**Crystals of four elements: elastic constant C44, shear modulus and density**

Below are elastic constant C44, shear modulus and density of 10 crystals of four elements. All values were calculated with MACE-MPA-0 in MACE.

| crystal | C44 (GPa) | shear modulus (GPa) | density (g/cm³) |
|---|---|---|---|
| Na6SbAsO8 (P23) | 6.86 | 14.08 | 3.2 |
| MgGeSeC (R3m) | 2.57 | 13.40 | 3.9 |
| ZrTi5CrN7 (I4mm) | 92.82 | 123.49 | 5.7 |
| V3Ge2Sn2C3 (P3m1) | 18.79 | 21.00 | 5.8 |
| LaCuPO (R-3m) | 46.12 | 47.40 | 5.9 |
| Y2ScInN4 (R-3m) | 90.95 | 105.75 | 6.1 |
| GaAgHg2Te4 (I-42m) | 18.75 | 13.13 | 6.5 |
| TiNbCr2N2 (P4mm) | 103.90 | 128.11 | 6.9 |
| Ba2TaInO6 (P4/mmm) | 72.28 | 79.52 | 7.4 |
| CoNi2PtRu4 (P4/mmm) | 174.65 | 127.70 | 12.3 |

The highest shear modulus belongs to TiNbCr2N2 (128.11 GPa), the lowest to GaAgHg2Te4 (13.13 GPa). Where the shear modulus is higher, the elastic constant C44 is usually higher too. An exception: Na6SbAsO8 has a higher shear modulus than GaAgHg2Te4 (14.08 GPa against 13.13 GPa), while its elastic constant C44 is lower (6.86 GPa against 18.75 GPa). TiNbCr2N2 and CoNi2PtRu4 match in shear modulus (128.11 GPa against 127.70 GPa) but not in elastic constant C44 (103.90 GPa against 174.65 GPa).